# Calculated minimum direct gap and formation energy of crystals of space group I-4m2 that contain nitrogen

For 12 crystals of space group I-4m2 that contain nitrogen, the minimum direct gap and formation energy were calculated with PBEsol, using VASP 6.6.1, and the results are collected in the following table. No calculation is needed for the mean atomic mass, which is determined by the formula of each crystal.

```
crystal     minimum direct gap (eV)  formation energy (eV/atom)  mean atomic mass (u)
YGa2InN4                        0.3                       −0.46                    50
YAl2In2N5                       1.0                       −0.80                    44
ScAl2In2N5                      1.2                       −0.87                    40
YSc2GaN4                        0.5                       −1.43                    38
Mg4SbNCl2                       0.6                       −0.86                    38
Al2GaP2N                        0.4                       −0.61                    33
ZrBN2Cl                         2.8                       −1.23                    33
Sc2AlGa2N5                      2.2                       −1.16                    33
Mg4AsNCl2                       1.4                       −1.01                    32
Mg4PNCl2                        1.8                       −1.04                    27
Sc2AlN3                         2.3                       −1.57                    26
GaB2PN2                         0.8                       −0.40                    25
```

The minimum direct gap ranges from 0.3 eV for YGa2InN4 to 2.8 eV for ZrBN2Cl. If the crystals are compared pairwise, the one with the larger minimum direct gap mostly has the lower formation energy.

The trend does not hold for ScAl2In2N5 and YSc2GaN4: although ScAl2In2N5 has the larger minimum direct gap of the two (1.2 eV against 0.5 eV), its formation energy of −0.87 eV/atom is higher than the −1.43 eV/atom of YSc2GaN4. Along Mg4PNCl2 1.8 eV, Mg4AsNCl2 1.4 eV, Mg4SbNCl2 0.6 eV, where one element moves down its group while the rest is kept fixed, the minimum direct gap decreases steadily.